## Ionisation energy, mean nearest-neighbour distance, electron affinity and surface energy for films that contain arsenic

For 8 films that contain arsenic I ran PBE calculations in the unnamed plane-wave code. The table shows the resulting ionisation energy, mean nearest-neighbour distance, electron affinity and surface energy.

```
crystal          crystal structure    film  ionisation energy (eV)  mean nearest-neighbour distance (Å)  electron affinity (eV)  surface energy (J/m²)
Ga3As2P(100)                  Imm2   4.0 Å                     5.3                               2.3628                     3.7                  0.474
Ga5As2P3(11-20)                R3m   5.9 Å                     5.2                               2.3871                     4.8                  0.695
Al2GaAs2P(010)                  Cm  10.0 Å                     5.3                               2.3985                     4.4                  0.723
In2AsP(11-20)                  R3m   6.4 Å                     5.1                               2.5907                     4.4                  0.540
Ca4LiGaAs4(010)                 Cm   4.2 Å                     4.5                               2.6307                     3.4                  0.646
InAs(110)              zinc blende  13.1 Å                     4.9                               2.6612                     4.4                  0.451
CaLiAs(10-10)                P-62m   6.2 Å                     3.1                               2.7380                     2.6                  0.928
Rb3As(0001)               P6_3/mmc   5.4 Å                     2.0                               3.7106                     1.9                  0.166
```

Ga5As2P3(11-20) has the largest electron affinity in the table at 4.8 eV, and Rb3As(0001) has the smallest electron affinity at 1.9 eV. In general, the electron affinity and the ionisation energy go up together here. Where the electron affinity is larger, the ionisation energy tends to be higher too. I'd point to In2AsP(11-20) and Ga3As2P(100) as one exception. The electron affinity is 4.4 eV for In2AsP(11-20) and 3.7 eV for Ga3As2P(100), while the ionisation energy is 5.1 eV for In2AsP(11-20) and 5.3 eV for Ga3As2P(100), so the ionisation energy of In2AsP(11-20) is lower despite its larger electron affinity. Taking only the 4 crystals that contain phosphorus, the average electron affinity is 4.3 eV. The remaining crystals average 3.1 eV.